Calculations with r2SCAN+rVV10 in the unnamed code give the effective hole mass, mean nearest-neighbour distance and effective electron mass of the 6 crystals that contain silicon listed here.

| crystal | structure | hole mass (mₑ) | mean nearest-neighbour distance (Å) | electron mass (mₑ) |
|---|---|---|---|---|
| SnSiO3 | P2/c | 1.1 | 1.73 | 0.36 |
| ZnSiN2 | R3m | 0.7 | 1.77 | 0.25 |
| TiZn4SiO8 | F-43m | 1.2 | 1.83 | 0.34 |
| Si6PbC7 | R3m | 0.6 | 1.90 | 0.38 |
| PdSiS3 | C2/m | 1.4 | 2.18 | 0.55 |
| SiS2 | CdI2 type | 0.5 | 2.31 | 0.38 |

- The mean nearest-neighbour distance ranges from 1.73 Å for SnSiO3 to 2.31 Å for SiS2.
- On the whole, the effective electron mass and the mean nearest-neighbour distance rise together: where the effective electron mass is larger, the mean nearest-neighbour distance is mostly larger too.
- SnSiO3 and ZnSiN2 go against this tendency. The effective electron mass of SnSiO3 is larger (0.36 mₑ against 0.25 mₑ), while its mean nearest-neighbour distance is smaller: 1.73 Å against 1.77 Å.